Mean nearest-neighbour distance, formation energy and effective hole mass of crystals of space group Amm2

The following 13 crystals of space group Amm2 are listed with their mean nearest-neighbour distance, formation energy and effective hole mass, as calculated in VASP with PBE+D3(BJ).

```
crystal	mean nearest-neighbour distance (Å)	formation energy (eV/atom)	hole mass (mₑ)
Al4SbAs2P	2.437	-0.32	0.24
MgGeO2	1.995	-1.74	0.50
Al2B4P3N3	1.661	-0.27	0.55
MgSnO2	2.108	-1.76	0.62
Ga2B4P3N3	1.665	-0.06	0.64
MgPbO2	2.154	-1.64	0.73
ZnSn3O4	2.114	-1.27	0.78
ScB5N6	1.496	-0.82	1.36
Sb2Br5Cl	2.783	-0.81	1.37
Al2GaBN4	1.676	-0.50	1.98
Ir2Br5Cl	2.459	-0.42	2.84
NaGa2AgBr8	2.443	-1.05	3.12
ScB7N8	1.479	-0.97	5.23
```

ScB7N8 has the largest effective hole mass in the table (5.23 mₑ), Al4SbAs2P the smallest (0.24 mₑ). Sorting by effective hole mass gives no clear pattern in mean nearest-neighbour distance.